### A table of surface energy, mean nearest-neighbour distance and density of states near the Fermi level for films with (10-10) faces

What we had here were 7 films with (10-10) faces, and for each of them we calculated the surface energy, mean nearest-neighbour distance and density of states near the Fermi level with r2SCAN+rVV10, using the unnamed code.

\begin{tabular}{lrrrrr}
\hline
crystal & crystal structure & film & surface energy (J/m²) & mean nearest-neighbour distance (Å) & DOS within 0.2 eV of the Fermi level (states/eV per atom) \\
\hline
CoRe3(10-10) & P6\_3/mmc & 13.8 Å & 3.9 & 2.608 & 0.90 \\
NbN(10-10) & NiAs type & 12.9 Å & 2.8 & 2.175 & 0.37 \\
Y(10-10) & hcp & 18.7 Å & 1.1 & 3.507 & 1.77 \\
MgSc2N(10-10) & P6\_3/mmc & 13.9 Å & 1.6 & 2.414 & 0.88 \\
CoS(10-10) & NiAs type & 14.3 Å & 1.0 & 2.255 & 0.69 \\
Ni2Cu7(10-10) & P-31m & 15.0 Å & 2.4 & 2.449 & 0.54 \\
Nb2Al3Cu(10-10) & P6\_3/mmc & 13.3 Å & 2.5 & 2.600 & 0.43 \\
\hline
\end{tabular}

Looking down the mean nearest-neighbour distance column, Y(10-10) came out on top with 3.507 Å, while NbN(10-10) was at the other end with 2.175 Å. On the whole, density of states near the Fermi level and mean nearest-neighbour distance moved together here. Where the density of states near the Fermi level was higher, the mean nearest-neighbour distance was mostly larger. An exception we marked was MgSc2N(10-10). Its density of states near the Fermi level of 0.88 states/eV per atom was higher than the 0.43 states/eV per atom of Nb2Al3Cu(10-10), but its mean nearest-neighbour distance of 2.414 Å came out smaller than the 2.600 Å of Nb2Al3Cu(10-10).